Computed volume per atom, density and formation energy of crystals of space group I4_1md

Calculations with SevenNet-0+D3(BJ) in SevenNet gave the volume per atom, density and formation energy of 6 crystals of space group I4_1md, which are listed in the table. Unlike the other columns, the mean atomic mass came directly from the formula of each crystal.

| crystal | volume per atom (Å³) | density (g/cm³) | formation energy (eV/atom) | mean atomic mass (u) |
|---|---|---|---|---|
| Au2IBr | 30.95 | 8.06 | -0.19 | 150.19 |
| SiGeO4 | 8.70 | 5.24 | -2.24 | 27.45 |
| ZrSiO4 | 10.39 | 4.88 | -2.91 | 30.55 |
| SnSiO4 | 10.09 | 5.78 | -2.14 | 35.13 |
| TiSiO4 | 9.13 | 4.24 | -2.86 | 23.32 |
| Au2BrCl | 26.71 | 7.91 | -0.21 | 127.32 |

Where the density was higher, the formation energy was mostly higher too. Not every pair followed it. ZrSiO4 had a higher density than TiSiO4 (4.88 g/cm³ against 4.24 g/cm³), but a formation energy of -2.91 eV/atom, which was lower than the -2.86 eV/atom of TiSiO4. At the two ends of the range of density stood Au2IBr with 8.06 g/cm³ and TiSiO4 with 4.24 g/cm³.